Basal-plane phonon-limited resistivity at 300 K, electron mean free path at 300 K, Drude plasma energy and formation energy across crystals that contain tantalum

This table lists the basal-plane phonon-limited resistivity at 300 K, electron mean free path at 300 K, Drude plasma energy and formation energy of 15 crystals that contain tantalum. We calculate all values with r2SCAN in the unnamed code.

```
crystal   structure  basal-plane phonon-limited resistivity at 300 K (μΩ cm)  electron mean free path at 300 K (nm)  Drude plasma energy (eV)  formation energy (eV/atom)
TaNb2Mo3     P4/mmm                                                      4.6                                     15                       7.8                       -0.16
TiTa2Mo3     P4/mmm                                                     13.8                                      5                       7.4                       -0.13
TaMo5        P4/mmm                                                      5.4                                     16                       7.3                       -0.09
TiTaMo2        P4mm                                                     15.9                                      4                       6.3                       -0.08
TaWC           P3m1                                                     13.2                                     10                       5.8                       -0.40
Ta3Mo2         R-3m                                                     12.3                                      9                       5.6                       -0.17
TiTaCu       P4/nmm                                                     20.8                                      3                       5.2                       -0.07
Ta2GaC          R3m                                                     11.7                                      9                       5.1                       -0.60
TaAlC2         R-3m                                                     26.0                                      8                       4.6                       -0.26
Ta2Si     CdI2 type                                                     20.0                                      9                       4.2                        0.00
TaMo2CN2       P3m1                                                     30.8                                      5                       4.0                       -0.61
Ta2Al3Ni       R-3m                                                     23.4                                      8                       3.6                       -0.52
HfTaVN3         P-6                                                     60.7                                      4                       3.2                       -1.27
Ta2P3         P-6m2                                                     88.5                                      2                       3.2                       -0.72
TaNiGe       P6_3mc                                                    134.2                                      7                       2.9                       -0.35
```

TaNiGe has the highest basal-plane phonon-limited resistivity at 300 K in the table, at 134.2 μΩ cm, and TaNb2Mo3 has the lowest, at 4.6 μΩ cm. Crystals with a higher basal-plane phonon-limited resistivity at 300 K mostly have a lower Drude plasma energy. Compare TiTaMo2 with Ta2GaC: TiTaMo2 has a higher basal-plane phonon-limited resistivity at 300 K (15.9 μΩ cm against 11.7 μΩ cm), and still its Drude plasma energy is higher (6.3 eV against 5.1 eV).